Indium-doped crystals: distance to the site's neighbours and change in volume per atom

The table below lists the distance to the site's neighbours and change in volume per atom of 16 indium-doped crystals, all calculated with PET-MAD-S 1.6 in UPET 0.3.1.

| crystal | crystal structure | defect | mean distance to neighbours (Å) | change in volume (%) |
|---|---|---|---|---|
| VSiC2 | P3m1 | In-doped, cell of 32 atoms | 2.14 | 3.146 |
| ZnHgSeS | Pmm2 | In-doped, cell of 32 atoms | 2.56 | 0.107 |
| Li2ZnGe | F-43m | In-doped, cell of 32 atoms | 2.79 | 4.199 |
| LaAlNi4 | P-6m2 | In-doped, cell of 36 atoms | 2.57 | 1.472 |
| VAl3 | I4/mmm | In-doped, cell of 36 atoms | 2.80 | 1.521 |
| ZnBeSi2As4 | I-4 | In-doped, cell of 32 atoms | 2.58 | 1.691 |
| GeTe | Cm | In-doped, −1.5% biaxial strain in the (11-20) plane, cell of 32 atoms | 3.03 | 0.520 |
| MgAg | CsCl type | In-doped, cell of 32 atoms | 2.91 | 0.615 |
| Cu2HgGeS4 | I-42m | In-doped, cell of 32 atoms | 2.53 | 0.106 |
| Ti | fcc | In-doped, cell of 27 atoms | 2.97 | -0.408 |
| Ti3Ga | P6_3/mmc | In-doped, cell of 24 atoms | 2.89 | 1.869 |
| LiCd5O3F5 | R3m | In-doped, cell of 28 atoms | 2.07 | -1.866 |
| LaZnPt2 | P6_3/mmc | In-doped, cell of 24 atoms | 2.72 | 1.871 |
| Ni3Pb2S2 | R-3m | In-doped, cell of 28 atoms | 2.83 | -1.354 |
| SiGe5 | Cm | In-doped, +1.5% biaxial strain in the (11-20) plane, cell of 24 atoms | 2.58 | 1.234 |
| Li3Ag3Sn2 | Pmm2 | In-doped, cell of 32 atoms | 2.96 | -0.209 |

Among these crystals, In-doped GeTe has the largest distance to the site's neighbours, at 3.03 Å, while In-doped LiCd5O3F5 has the smallest, at 2.07 Å. The change in volume per atom does not follow the distance to the site's neighbours in any recognizable way across these crystals. Consider In-doped Li2ZnGe and In-doped VAl3: their distances to the site's neighbours nearly coincide (2.79 Å and 2.80 Å), whereas the change in volume per atom is 4.199 % for the former and 1.521 % for the latter.